Maximum atomic spin moment and density of states near the Fermi level of point defects in crystals that contain calcium

Listed: maximum atomic spin moment and density of states near the Fermi level of 8 point defects in crystals that contain calcium, computed with PBEsol in the unnamed code.

```
crystal,crystal structure,defect,max. spin moment of an atom (μB),DOS within 0.4 eV of the Fermi level (states/eV per atom)
CaFe2As2,I4/mmm,25% Mn,1.3,0.71
CaNi3O4,Pm-3n,"Ca vacancy, cell of 31 atoms",0.1,0.68
CaFeSO,P6_3mc,"Ca vacancy, cell of 31 atoms",2.9,0.63
CaRuO3,Pnma,"N-doped, cell of 40 atoms",0.9,0.56
Ca2Co2O5,Pbam,"Pb-doped, cell of 36 atoms",1.6,0.55
CaIrO3,Cmcm,"F-doped, cell of 30 atoms",0.1,0.47
CaZnNiP2,I-4m2,"Fe-doped, cell of 25 atoms",1.1,0.43
CaRuPb2O6,R-3,"Bi-doped, cell of 30 atoms",1.1,0.39
```

CaFe2As2 with 25% Mn has the highest density of states near the Fermi level in the table, at 0.71 states/eV per atom. Bi-doped CaRuPb2O6 has the lowest, at 0.39 states/eV per atom. Knowing the maximum atomic spin moment of a crystal here says little about its density of states near the Fermi level.